Calculations with r2SCAN in the unnamed code gave the defect formation energy, density of states near the Fermi level and outward shift of the neighbours shown below for 11 point defects in crystals that contain niobium.

```
crystal	crystal structure	defect	defect formation energy (eV)	DOS within 0.4 eV of the Fermi level (states/eV per atom)	mean outward shift of neighbours (Å)
Hf2TaNbC4	C2/m	Hf vacancy (site 3 of 3), cell of 31 atoms	6.47	0.2	0.07
Zr3TiNb2N6	Cm	Zr vacancy (site 3 of 3), cell of 23 atoms	2.14	0.3	0.08
Nb4WCN4	P3m1	N vacancy (site 3 of 4), cell of 39 atoms	3.74	0.3	0.00
NbSi2	P6_422	Nb vacancy, cell of 26 atoms	2.62	0.3	-0.06
TiTaNb2C4	P2/m	Nb-on-Ti antisite, cell of 32 atoms	0.90	0.3	0.02
Nb10Si6C	P-31m	Si-on-Nb antisite (site 1 of 3), cell of 34 atoms	1.83	0.4	-0.04
TiNb3C2N2	P-6m2	C vacancy, cell of 31 atoms	1.14	0.4	0.03
TaNb3Se8	P2/m	Se vacancy (site 2 of 4), cell of 23 atoms	2.57	0.6	0.35
NbMo	Cmmm	Nb-on-Mo antisite, cell of 32 atoms	0.25	0.7	0.03
Nb3Ru	P4/mmm	Nb vacancy (next to 4 Nb and 4 Ru), cell of 31 atoms	3.41	0.7	-0.01
Ta7Nb9	Pm-3m	Nb vacancy (next to 1 Nb and 7 Ta), cell of 31 atoms	3.15	1.2	-0.14
```

The density of states near the Fermi level does not follow the defect formation energy in any clear way here. The defect formation energy ranges from 0.25 eV for the Nb-on-Mo antisite in NbMo to 6.47 eV for the Hf vacancy in Hf2TaNbC4. The 3 crystals that contain titanium have a mean defect formation energy of 1.39 eV. The others average 3.00 eV. The defects are neutral. Their energies are for atoms exchanged with the pure elements.